## Crystals of the ReO3 type: density and lattice parameter a

The following table gathers the density and lattice parameter a of 7 crystals of the ReO3 type. All values come from calculations with PBE, carried out in VASP.

```
crystal  density (g/cm³)  a (Å)
TaC3                 4.8  4.193
Sb3C                 5.6  4.822
W3B                 13.0  4.161
Cs3N                 2.9  6.199
BiTe3                4.4  6.045
CdTe3                4.5  5.692
Al3W                 3.6  4.960
```

We can see a general tendency here: where the density is higher, the lattice parameter a is mostly smaller. Looking closely, Sb3C and TaC3 do not fit the pattern. The density is 5.6 g/cm³ for Sb3C and 4.8 g/cm³ for TaC3, while the lattice parameter a is 4.822 Å for Sb3C and 4.193 Å for TaC3, so the lattice parameter a of Sb3C is larger. In the table, Cs3N has the largest lattice parameter a and W3B the smallest, with values of 6.199 Å and 4.161 Å respectively.